Calculations with PET-MAD-S 1.6 in UPET supply the volume per atom, maximum zone-centre phonon frequency without LO shift and formation energy of 20 crystals of three elements, and the table collects the results.

<table>
<tr><th>crystal</th><th>structure</th><th>volume per atom (Å³)</th><th>max. phonon at Γ, no LO shift (cm⁻¹)</th><th>formation energy (eV/atom)</th></tr>
<tr><td>ZnSiN2</td><td>Ima2</td><td>11.7</td><td>1049.4</td><td>−0.580</td></tr>
<tr><td>GeSn3C2</td><td>Imm2</td><td>21.5</td><td>652.6</td><td>0.680</td></tr>
<tr><td>Hf2VN3</td><td>P-3m1</td><td>10.7</td><td>580.6</td><td>−1.685</td></tr>
<tr><td>Zr3CN</td><td>R-3</td><td>14.9</td><td>574.5</td><td>−1.262</td></tr>
<tr><td>HfTi2N3</td><td>P-3m1</td><td>10.3</td><td>557.5</td><td>−1.956</td></tr>
<tr><td>Ti2Ag5F13</td><td>C2/m</td><td>13.5</td><td>544.2</td><td>−2.432</td></tr>
<tr><td>LiHfGe</td><td>I4/mmm</td><td>17.2</td><td>428.4</td><td>−0.596</td></tr>
<tr><td>NbAl2Ir</td><td>P4/mmm</td><td>15.1</td><td>386.6</td><td>−0.582</td></tr>
<tr><td>TaInS2</td><td>P6_3/mmc</td><td>20.9</td><td>371.8</td><td>−1.031</td></tr>
<tr><td>NaCuSi</td><td>P6_3/mmc</td><td>20.5</td><td>362.3</td><td>0.129</td></tr>
<tr><td>NaScAl4</td><td>Pm</td><td>19.4</td><td>331.0</td><td>−0.017</td></tr>
<tr><td>Cu6TeSe5</td><td>P3m1</td><td>20.5</td><td>246.1</td><td>−0.170</td></tr>
<tr><td>Zn6AlBi</td><td>R-3m</td><td>17.8</td><td>227.3</td><td>0.119</td></tr>
<tr><td>NaSrSb</td><td>P-62m</td><td>31.7</td><td>198.5</td><td>−1.047</td></tr>
<tr><td>In5Te3S2</td><td>I4/mmm</td><td>27.3</td><td>197.6</td><td>−0.442</td></tr>
<tr><td>La3Pt3As4</td><td>I-43d</td><td>22.2</td><td>169.9</td><td>−1.248</td></tr>
<tr><td>Ga2GeTe4</td><td>R-3m</td><td>27.0</td><td>160.8</td><td>−0.032</td></tr>
<tr><td>Ag2PdSn</td><td>Heusler</td><td>17.9</td><td>148.5</td><td>−0.007</td></tr>
<tr><td>HgSn5Se6</td><td>C2/m</td><td>26.6</td><td>136.1</td><td>−0.370</td></tr>
<tr><td>Ag2IBr</td><td>P4/nmm</td><td>26.9</td><td>135.5</td><td>−0.455</td></tr>
</table>

Crystals with a larger volume per atom tend to have a lower maximum zone-centre phonon frequency without LO shift, although this is a tendency rather than a strict rule. Compare GeSn3C2 with NbAl2Ir: GeSn3C2 has the larger volume per atom, 21.5 Å³ against 15.1 Å³, while its maximum zone-centre phonon frequency without LO shift of 652.6 cm⁻¹ is higher than the 386.6 cm⁻¹ of NbAl2Ir. The maximum zone-centre phonon frequency without LO shift ranges from 135.5 cm⁻¹ for Ag2IBr up to 1049.4 cm⁻¹ for ZnSiN2, so these two crystals mark the lowest and the highest maximum zone-centre phonon frequency without LO shift in the table.